The density and mean nearest-neighbour distance of 19 crystals of space group R3m that contain tin were calculated with GFN1-xTB in tblite 0.8.0 and are listed below. Unlike the other columns, the mean atomic mass is not a result of the calculations but of the formula.

| crystal | density (g/cm³) | mean nearest-neighbour distance (Å) | mean atomic mass (u) |
|---|---|---|---|
| Si4SnC5 | 4.15 | 1.93 | 29.1 |
| TaSi8SnC10 | 4.56 | 1.94 | 32.2 |
| Si7Sn | 2.84 | 2.43 | 39.4 |
| Si6GeSn | 3.22 | 2.44 | 45.0 |
| Si3Ge2SnC2 | 4.67 | 2.12 | 46.5 |
| Si5Sn2C | 3.84 | 2.26 | 48.7 |
| Si3Sn | 3.49 | 2.44 | 50.7 |
| Si5Sn2 | 3.67 | 2.46 | 54.0 |
| Si4Ge5Sn | 4.11 | 2.47 | 59.4 |
| Si3Ge4Sn2C | 4.67 | 2.39 | 62.4 |
| Si7Ge3Sn4 | 4.16 | 2.51 | 63.5 |
| Si2Ge2Sn | 4.31 | 2.49 | 64.0 |
| Ge9Sn | 5.11 | 2.50 | 77.2 |
| SiGe5Sn2 | 5.03 | 2.53 | 78.6 |
| Ge7Sn3 | 5.37 | 2.54 | 86.5 |
| Ge4Sn5C | 5.98 | 2.45 | 89.6 |
| SiGeSn3 | 5.22 | 2.59 | 91.4 |
| SiGe2Sn5 | 5.39 | 2.64 | 95.9 |
| SiSn3 | 5.20 | 2.65 | 96.1 |

Mean atomic mass and mean nearest-neighbour distance mostly rise together: a higher mean atomic mass usually means a larger mean nearest-neighbour distance. Ge4Sn5C and Si7Ge3Sn4 go against this. Ge4Sn5C has the higher mean atomic mass (89.6 u against 63.5 u), yet its mean nearest-neighbour distance is smaller: 2.45 Å against 2.51 Å. Mean nearest-neighbour distance: maximum 2.65 Å (SiSn3), minimum 1.93 Å (Si4SnC5).